Crystals of the Cu3Au type that contain nickel: density of states near the Fermi level and shear modulus

For 6 crystals of the Cu3Au type that contain nickel we tabulate the density of states near the Fermi level and shear modulus. These are computed results, obtained with LDA using GPAW.

```
crystal  DOS within 0.2 eV of the Fermi level (states/eV per atom)  shear modulus (GPa)
Ni3Ru                                                          1.7                  117
FeNi3                                                          0.8                  117
Ni3Sn                                                          0.7                   96
NiW3                                                           0.7                   93
Cd3Ni                                                          0.4                   35
Mg3Ni                                                          0.4                   34
```

The shear modulus and the density of states near the Fermi level tend to rise together: a higher shear modulus mostly goes with a higher density of states near the Fermi level.